**Point defects in crystals that contain aluminium compared by distance to the site's neighbours and change in volume per atom**

Values for distance to the site's neighbours and change in volume per atom of 11 point defects in crystals that contain aluminium come from PET-OMat-S calculations run in UPET.

\begin{tabular}{lrrrr}
\hline
crystal & crystal structure & defect & mean distance to neighbours (Å) & change in volume (\%) \\
\hline
Al4In4Sb3AsP4 & R3m & Mg-doped, cell of 32 atoms & 2.6149 & -0.335 \\
GaAlN2 & P3m1 & 6.25\% O & 1.9910 & 0.012 \\
ScAlGa2N4 & P3m1 & Hf-doped, cell of 32 atoms & 2.0312 & 0.118 \\
AlInFe2Co4 & R-3m & 25\% Cr & 2.6987 & 0.245 \\
Al4GaAs5 & R3m & Ge-doped, cell of 30 atoms & 2.4520 & 0.415 \\
LaScAl2O6 & Imm2 & Ge-doped, cell of 40 atoms & 1.9276 & 0.635 \\
Al6Ag & C2/m & Mg-doped, cell of 28 atoms & 2.9018 & 0.681 \\
CaAl2 & cubic Laves & Pb-doped, cell of 48 atoms & 2.9845 & 1.296 \\
AlCo2Ni & I4/mmm & 20\% Cd & 2.6141 & 3.350 \\
Al2Ga4AsP5 & Pmm2 & 25\% Cd & 2.5939 & 3.758 \\
Al4GaInN6 & Cm & 8.33\% S & 2.3014 & 5.107 \\
\hline
\end{tabular}

- The distance to the site's neighbours says little about the change in volume per atom here.
- With almost equal distance to the site's neighbours (2.6149 Å and 2.6141 Å), Mg-doped Al4In4Sb3AsP4 and AlCo2Ni with 20% Cd still differ clearly in change in volume per atom (−0.335 % and 3.350 %).
- The change in volume per atom ranges from −0.335 % for Mg-doped Al4In4Sb3AsP4 to 5.107 % for Al4GaInN6 with 8.33% S.